The table lists the band gap, mean nearest-neighbour distance and density of 9 crystals of space group Pm that contain sulfur, calculated with PBE in VASP 6.6.1. No calculation is involved in the mean atomic mass. It is fixed by the formula.

```
crystal	mean atomic mass (u)	band gap (eV)	mean nearest-neighbour distance (Å)	density (g/cm³)
Zn6Hg4Te5Se4S	109	0.00	2.58	6.26
Hf4Te3SO20	52	1.47	1.80	4.82
Pb4Te2SeS	149	0.56	3.02	7.57
Mg3Zn5S8	41	2.42	2.36	3.06
Cd3HgS4	83	0.62	2.57	5.25
Zn2Hg2Te2SeS	112	0.00	2.60	6.43
Zn8SeS7	52	1.79	2.36	4.16
Ta3Nb3S4O4	72	0.00	2.24	7.13
Cu2Se3S	66	0.00	2.36	5.70
```

Band gap and density mostly move in opposite directions in this set. The trend does not hold for Pb4Te2SeS compared with Zn6Hg4Te5Se4S. With a band gap of 0.56 eV against 0.00 eV, Pb4Te2SeS still has the higher density, 7.57 g/cm³ against 6.26 g/cm³. Splitting the table into the 3 crystals that contain mercury and the rest gives mean band gaps of 0.21 eV and 1.04 eV.